## Table of volume per atom and density for crystals of three elements

Here we report calculated volume per atom and density for 9 crystals of three elements. All values come from MACE-MPA-0 calculations run in MACE.

| crystal | structure | volume per atom (Å³) | density (g/cm³) |
|---|---|---|---|
| Si6GeC | Pm | 17.90 | 2.935 |
| TiAl6W | C2/m | 14.89 | 5.486 |
| ZnCdO2 | P-6m2 | 14.17 | 6.146 |
| TiCo6Ge6 | P6/mmm | 13.14 | 8.136 |
| Rh2Pb2O5 | P4/mmm | 14.15 | 9.131 |
| HfCu3Sb2 | P4mm | 18.45 | 9.192 |
| Hf3NbO8 | Amm2 | 11.17 | 9.369 |
| Mn2Au3Rh3 | P-4m2 | 15.62 | 13.419 |
| LuYAu6 | R-3m | 20.20 | 14.855 |

Of all the entries, LuYAu6 reaches the highest density (14.855 g/cm³), while Si6GeC has the lowest density (2.935 g/cm³). The volume per atom and the density do not appear to be related in any systematic way here. To obtain the density, we divide the mean atomic mass by the volume per atom and, for a mass in u and a volume in Å³, multiply by 1.6605 to express the result in g/cm³.